**Table of formation energy and band gap for crystals of space group C2**

Each of the 13 crystals of space group C2 in the table was calculated with PBEsol in the unnamed code, and the columns give the resulting formation energy and band gap.

```
crystal      formation energy (eV/atom)  band gap (eV)
Cu5Sn                              0.01            0.0
Zn5Se2S3                          -0.76            1.7
Ni5PdC2                            0.06            0.0
KAgSb2S4                          -0.43            0.7
K4TiCO6                           -2.02            3.7
LiNb2AgN3F3                       -1.55            1.2
ZrCoSi2Ge2                        -0.19            0.0
TaNb3P4                           -1.09            0.0
Al3InAs2P2                        -0.43            1.5
Zn2Ge2SbP3                        -0.12            0.6
Ga9Pb                              0.03            0.0
Al3Ga2Sb5                         -0.12            0.8
Si9Pb                              0.28            0.0
```

Of all entries, Si9Pb has the highest formation energy, 0.28 eV/atom, and K4TiCO6 the lowest, -2.02 eV/atom. Most crystals with a higher formation energy show a smaller band gap, although the pattern is not strict. The tendency does not hold for Al3Ga2Sb5 and TaNb3P4. With -0.12 eV/atom against -1.09 eV/atom, Al3Ga2Sb5 leads in formation energy, while its band gap of 0.8 eV is larger than the 0.0 eV of TaNb3P4.

Band gaps from PBEsol are usually lower than the measured ones.